Calculations with PBE in VASP 6.6.1 provided the densities of the 16 crystals that contain aluminium listed here. Mean atomic masses are obtained from the chemical formula, not from the calculations.

| crystal | density (g/cm³) | mean atomic mass (u) |
|---|---|---|
| TaAl3N4 (P1) | 7.0 | 39.7 |
| Al3Rh2 (P-6m2) | 6.1 | 57.4 |
| Al7Ni8 (P4/mmm) | 5.7 | 43.9 |
| Zr3Al (Im-3m) | 5.4 | 75.2 |
| CsTaAlP3 (P-6m2) | 5.4 | 72.3 |
| AlGa3Ru (P4mm) | 5.1 | 67.4 |
| Al2InN3 (P3m1) | 4.7 | 35.1 |
| YAl2N3 (Cmc2_1) | 4.0 | 30.8 |
| Al2As (P4mm) | 3.6 | 43.0 |
| Ti2Al (antifluorite) | 3.5 | 40.9 |
| Al2GaP3 (Cmmm) | 3.2 | 36.1 |
| Al3P2 (P-6m2) | 2.6 | 28.6 |
| Al3C2 (P6/mmm) | 2.5 | 21.0 |
| Al2Cl (P4mm) | 2.0 | 29.8 |
| AlN (P-1) | 1.9 | 20.5 |
| KAl2 (rutile) | 1.2 | 31.0 |

In this set, KAl2 has the lowest density, 1.2 g/cm³, and TaAl3N4 the highest, 7.0 g/cm³. Crystals with a higher mean atomic mass mostly have a higher density as well.

The tendency fails for AlGa3Ru and TaAl3N4. Although AlGa3Ru has the higher mean atomic mass, 67.4 u against 39.7 u, its density of 5.1 g/cm³ is lower than the 7.0 g/cm³ of TaAl3N4. Despite heavier atoms, AlGa3Ru is less dense than TaAl3N4. The reason is the larger volume per atom in AlGa3Ru: 22.1 Å³, against 9.4 Å³.